The table below lists the gap between filled and empty levels, distance to the site's neighbours and change in volume per atom I have calculated so far for 11 point defects in crystals that contain oxygen, using vdW-DF3-opt1 in Quantum ESPRESSO.

| crystal | crystal structure | defect | gap between filled and empty levels (eV) | mean distance to neighbours (Å) | change in volume (%) |
|---|---|---|---|---|---|
| BaMoO4 | I4_1/a | W-doped, cell of 24 atoms | 4.051 | 1.79 | 0.111 |
| HfO2 | P4_2/nmc | Te-doped, cell of 48 atoms | 3.556 | 2.17 | 0.907 |
| PbO2 | rutile | 12.5% C | 0.000 | 2.29 | 4.546 |
| SrTiO3 | I4/mcm | Mg-doped, cell of 40 atoms | 2.164 | 2.70 | -1.657 |
| GeO2 | rutile | Te-doped, cell of 24 atoms | 0.689 | 2.10 | 7.235 |
| Bi2SeO2 | I4/mmm | In-doped, cell of 25 atoms | 0.703 | 2.25 | -1.239 |
| CaMoO4 | I4_1/a | Se-doped, cell of 24 atoms | 1.837 | 2.28 | 7.897 |
| InGaZnO4 | R3m | Ir-doped, cell of 49 atoms | 0.062 | 2.07 | -0.768 |
| MgO | rock salt | Y-doped, cell of 54 atoms | 0.000 | 2.21 | 4.127 |
| TiO2 | P4_2/mnm | Y-doped, cell of 24 atoms | 0.000 | 2.20 | 5.783 |
| PbO | P4/nmm | Ge-doped, cell of 32 atoms | 1.071 | 2.07 | -2.026 |

I looked for a trend between gap between filled and empty levels and distance to the site's neighbours but found none that is clear in these data. The distance to the site's neighbours ranges from 1.79 Å for W-doped BaMoO4 to 2.70 Å for Mg-doped SrTiO3.